Here we collect calculated values of the defect formation energy and outward shift of the neighbours for 8 point defects in crystals that contain oxygen. Every value comes from PBE calculations run in the unnamed plane-wave code.

\begin{tabular}{lrrrr}
\hline
crystal & crystal structure & defect & defect formation energy (eV) & mean outward shift of neighbours (Å) \\
\hline
LiAgO & P-42m & Li-on-Ag antisite, cell of 24 atoms & -2.3 & -0.26 \\
Ag2O & CdI2 type & O vacancy, cell of 26 atoms & -0.5 & -0.13 \\
PbO & – & O vacancy, sheet, cell of 35 atoms & 3.5 & -0.10 \\
TiRuO4 & P-42\_1m & O vacancy (next to 2 Ru and 1 Ti), cell of 23 atoms & 3.6 & 0.21 \\
K2TaNbO6 & P4/mmm & K vacancy, cell of 39 atoms & 4.0 & 0.02 \\
Zr2HfTiO8 & Pm & O vacancy (site 5 of 8), cell of 23 atoms & 4.5 & -0.02 \\
In4AsPO10 & P1 & In vacancy (site 4 of 4), cell of 31 atoms & 4.7 & 0.10 \\
BaTiO3 & P4mm & O vacancy (2-fold site), cell of 39 atoms & 5.2 & 0.18 \\
\hline
\end{tabular}

There is a tendency, rather than a strict rule, for a higher defect formation energy to accompany a larger outward shift of the neighbours. One case running against this is the O vacancy in Zr2HfTiO8, whose defect formation energy (4.5 eV) exceeds that of the O vacancy in TiRuO4 (3.6 eV) while its outward shift of the neighbours (−0.02 Å) is smaller than that of the O vacancy in TiRuO4 (0.21 Å).